# Sheets that contain germanium: energy above the bulk and band gap

The energy above the bulk and band gap of 18 sheets that contain germanium were calculated with r2SCAN+rVV10, using VASP, and are given in the table.

| crystal | form | energy above the bulk (J/m²) | band gap (eV) |
|---|---|---|---|
| GeS | single layer | 0.469 | 1.96 |
| GeSnTeSe | 3 layers | 0.456 | 0.51 |
| GeSnSeS | single layer | 0.447 | 1.17 |
| ScGe2SbS5 | single layer | 0.368 | 0.93 |
| GeSb2Se4 | 2 layers | 0.368 | 0.00 |
| GeSb2Te3Se | 2 layers | 0.357 | 0.00 |
| GeBiSbSe4 | single layer | 0.356 | 0.19 |
| Si4Ge2SnC3 | single layer | 0.345 | 0.00 |
| MnGeTe3 | 2 layers | 0.342 | 0.00 |
| Ge2Te3 | single layer | 0.341 | 0.00 |
| GeBi2Se4 | single layer | 0.336 | 0.23 |
| Ge2Sb4Te7Se | single layer | 0.322 | 0.38 |
| GeSb2Te3S | single layer | 0.322 | 0.42 |
| GeSb2Te2S2 | single layer | 0.309 | 1.00 |
| Ge2Bi2Se5 | 2 layers | 0.294 | 0.69 |
| Sc2Ge2S5 | single layer | 0.280 | 1.11 |
| Sc2Ge2Se5 | single layer | 0.274 | 1.08 |
| TiGeO3 | single layer | 0.252 | 1.92 |

Band gap averages 1.10 eV over the 6 crystals that contain sulfur and 0.42 eV over the remaining ones. No clear relation between band gap and energy above the bulk shows in this table.